Crystals that contain calcium: elastic constant C33 and bulk modulus

Here are elastic constant C33 and bulk modulus for 18 crystals that contain calcium. Every value was calculated with MACE-MPA-0, using MACE.

| crystal | C33 (GPa) | bulk modulus (GPa) |
|---|---|---|
| BaCaTa2O6 (P4/mmm) | 333.35 | 174.7 |
| CaTi2SnO6 (P4/mmm) | 333.33 | 184.1 |
| BaCaHf2O6 (P4/mmm) | 320.35 | 164.0 |
| Ca2TiSiO6 (P4/mmm) | 319.73 | 194.4 |
| SrCaRu2O6 (P4/mmm) | 241.48 | 171.8 |
| CaTaB4C4 (P4/m) | 214.00 | 206.2 |
| Ca3ZnO4 (P-6m2) | 163.05 | 84.6 |
| Ca2GaAuO4 (P4/mmm) | 143.56 | 97.8 |
| CaGa2Si2O8 (P-3c1) | 143.38 | 90.0 |
| CaHfAs2 (R-3m) | 124.86 | 72.5 |
| CaRu2AsP (I4mm) | 122.55 | 94.6 |
| CaNbAsO6 (P312) | 119.70 | 102.5 |
| Ca3GaN3 (P4/mmm) | 114.68 | 72.6 |
| CaHf2Pb2 (P4/nmm) | 108.92 | 60.0 |
| CaRu2O6 (P-31m) | 58.53 | 67.8 |
| Ca3Li3CdPb (R-3m) | 44.66 | 22.1 |
| K2Ca2SbAs (P4mm) | 38.51 | 24.6 |
| CsCa4AsO3 (P-6m2) | 35.86 | 35.3 |

There is a tendency for bulk modulus and elastic constant C33 to rise together: where the bulk modulus is higher, the elastic constant C33 is usually higher too. An exception shows up with CaNbAsO6, whose bulk modulus of 102.5 GPa is higher than that of Ca3ZnO4 (84.6 GPa). Its elastic constant C33, 119.70 GPa, is nonetheless lower than the 163.05 GPa of Ca3ZnO4. Averaged over the 5 crystals that contain arsenic, the bulk modulus is 65.9 GPa, compared with 122.3 GPa for the rest. Of all entries, CaTaB4C4 shows the highest bulk modulus, 206.2 GPa, and Ca3Li3CdPb the lowest, 22.1 GPa.